Using MACE-MPA-0 in MACE, we computed the maximum zone-centre phonon frequency without LO shift and elastic constant C44 of 12 crystals of space group R3m. The table summarizes these results.

| crystal | max. phonon at Γ, no LO shift (cm⁻¹) | C44 (GPa) |
|---|---|---|
| HfTi4Nb2N7 | 557.19 | 169 |
| Al3Ga2As3P2 | 407.75 | 33 |
| CdGeN2 | 737.36 | 31 |
| Co2NiCu2 | 250.80 | 64 |
| HfTiAl4C5 | 719.75 | 104 |
| Zr4N3 | 519.39 | 40 |
| TaNbMnCr3 | 322.40 | 56 |
| Zn2Hg2SeS3 | 299.28 | 17 |
| Zr2AuIrSn2 | 178.81 | 44 |
| Zr2Hf2N3 | 532.10 | 63 |
| Ge2Sn5C3 | 897.68 | 6 |
| Ge9Pb | 263.30 | 26 |

Among these crystals, the maximum zone-centre phonon frequency without LO shift is highest for Ge2Sn5C3 (897.68 cm⁻¹). It is lowest for Zr2AuIrSn2 (178.81 cm⁻¹). In this set, the maximum zone-centre phonon frequency without LO shift does not follow the elastic constant C44 in any clear way. For the 3 crystals that contain germanium, the maximum zone-centre phonon frequency without LO shift averages 632.78 cm⁻¹. For the others, it averages 420.83 cm⁻¹.